Table of minimum optical phonon frequency and band gap for crystals of space group Pmm2 that contain sulfur

The values in the table are computed ones: the minimum optical phonon frequency and band gap of 9 crystals of space group Pmm2 that contain sulfur, from PBE runs in GPAW. The mean atomic mass is included for reference and is simply worked out from the formula of each crystal.

```
crystal,min. optical phonon at Γ (cm⁻¹),mean atomic mass (u),band gap (eV)
Pb2SeS,-36,131.4,0.4
CdHgTeS,14,118.2,0.0
SnPbSeS,20,109.2,0.0
ZnHgTeS,33,106.4,0.0
CdHgSeS,30,106.0,0.0
ZnPbSeS,50,95.9,0.5
CaCdSeS,51,65.9,1.7
MgCdSeS,65,61.9,1.6
ScCuSO,88,39.1,0.2
```

In the minimum optical phonon frequency column the two ends are ScCuSO and Pb2SeS: ScCuSO has the highest minimum optical phonon frequency with 88 cm⁻¹, and Pb2SeS the lowest minimum optical phonon frequency with −36 cm⁻¹. There is a tendency in the table: a higher minimum optical phonon frequency mostly comes with a lower mean atomic mass.

An example that breaks the trend is ZnHgTeS, which has a higher minimum optical phonon frequency than CdHgSeS (33 cm⁻¹ and 30 cm⁻¹) but a mean atomic mass that is higher (106.4 u and 106.0 u). Of the crystals in the table, 3 contain lead. Their mean minimum optical phonon frequency is 11 cm⁻¹, while the others have a mean of 47 cm⁻¹. In the phonon table, a negative frequency stands for an imaginary one. Where one appears, the structure is not stable in this form.